For 11 crystals that contain phosphorus, we calculated the density, effective hole mass and band gap with LDA, using CP2K 2026.2, and collect the results in the following table.

```
crystal,density (g/cm³),hole mass (mₑ),band gap (eV)
Al6PN5 (P-6m2),2.23,1.54,1.39
B4PN3 (Pmm2),2.34,0.45,0.44
Sc2Al6Ga3InP12 (P1),3.11,0.40,1.51
Al4P3N (P-43m),2.63,0.39,0.49
B4Sb3P (P-43m),5.80,0.33,0.84
Al3GaP4 (P-43m),2.86,0.31,1.50
B4AsP3 (Amm2),3.72,0.28,1.12
GaP (wurtzite),4.24,0.24,1.26
Ga6AsP5 (C222),4.46,0.18,1.37
CaCd2P2 (P-3m1),5.13,0.16,0.84
Al2Ga4SbAs4P (C2),4.79,0.13,0.62
```

Looking down the table, one sees that the density mostly runs opposite to the effective hole mass: crystals with a larger effective hole mass usually have a lower density. B4Sb3P is an exception to this trend: its effective hole mass is larger than that of GaP (0.33 mₑ against 0.24 mₑ), yet its density is higher (5.80 g/cm³ against 4.24 g/cm³).

If the table is split into the 3 crystals that contain nitrogen and the others, the mean effective hole mass is 0.79 mₑ for the first group and 0.25 mₑ for the second. The effective hole mass is largest for Al6PN5 (1.54 mₑ) and smallest for Al2Ga4SbAs4P (0.13 mₑ).

The band gaps from LDA are, as a rule, smaller than measured band gaps.